Transverse speed of sound and minimum optical phonon frequency across a set of crystals of four elements

We calculated the transverse speed of sound and minimum optical phonon frequency of 10 crystals of four elements with PET-MAD-S 1.6+D3(BJ), running the calculations in UPET. The table gathers the results.

```
crystal	transverse speed of sound (km/s)	min. optical phonon at Γ (cm⁻¹)
Al2GaBN4 (I-42m)	5.952	272
LiZrAlPd (F-43m)	3.165	176
In3SbAsP (Imm2)	2.144	46
AlGa3Sb3As (R3m)	2.499	40
Zn2Cd2SeS3 (Pmm2)	2.133	38
Be3HgSe2S2 (Pmm2)	2.757	28
Zn2CdHgS4 (R3m)	1.935	22
Mg5Hg2Te6Se (Imm2)	1.648	18
Zn2BeHg3Te6 (Cm)	1.606	18
K2Ca2BrCl5 (Cmmm)	1.774	-74
```

Start by finding the ends of the range. Al2GaBN4 has the highest transverse speed of sound in the table, 5.952 km/s, and Zn2BeHg3Te6 has the lowest transverse speed of sound, 1.606 km/s. There is a tendency here, though not a strict law. A higher minimum optical phonon frequency generally goes with a higher transverse speed of sound. In3SbAsP and Be3HgSe2S2 run against this tendency. In3SbAsP has the higher minimum optical phonon frequency of the two (46 cm⁻¹ and 28 cm⁻¹), while its transverse speed of sound is lower (2.144 km/s and 2.757 km/s). A mean transverse speed of sound of 3.872 km/s for the 3 crystals that contain aluminium stands against 2.000 km/s for all the others. Look first for negative entries among the phonon frequencies. Each one stands for an imaginary frequency, which shows that this form of the structure is not stable. We cannot tell from these calculations whether all of the crystals can be made. Some of them exist only on paper.